**Computed values of band gaps, crystals of space group P-3m1**

Listed below are the band gaps of 6 crystals of space group P-3m1, as calculated with r2SCAN in GPAW. For the geometry, we used structures that had already been relaxed with PBE+D3(BJ). The mean atomic mass is taken from the formula of each crystal rather than from the calculations.

| crystal | band gap (eV) | mean atomic mass (u) |
|---|---|---|
| AlB2As3 | 0.00 | 45.6 |
| Ti2VSnSe8 | 0.00 | 74.8 |
| Nb2CS2 | 0.00 | 52.4 |
| MgB2I8 | 1.13 | 96.5 |
| MgB2Br8 | 2.60 | 62.3 |
| MgB2Cl8 | 4.07 | 30.0 |

The band gap decreases step by step through the series MgB2Cl8 4.07 eV, MgB2Br8 2.60 eV, MgB2I8 1.13 eV. The mean atomic mass does not follow the band gap in any clear way in this set. Averaged over the 3 crystals that contain magnesium, the band gap is 2.60 eV. For the remaining crystals the mean is 0.00 eV.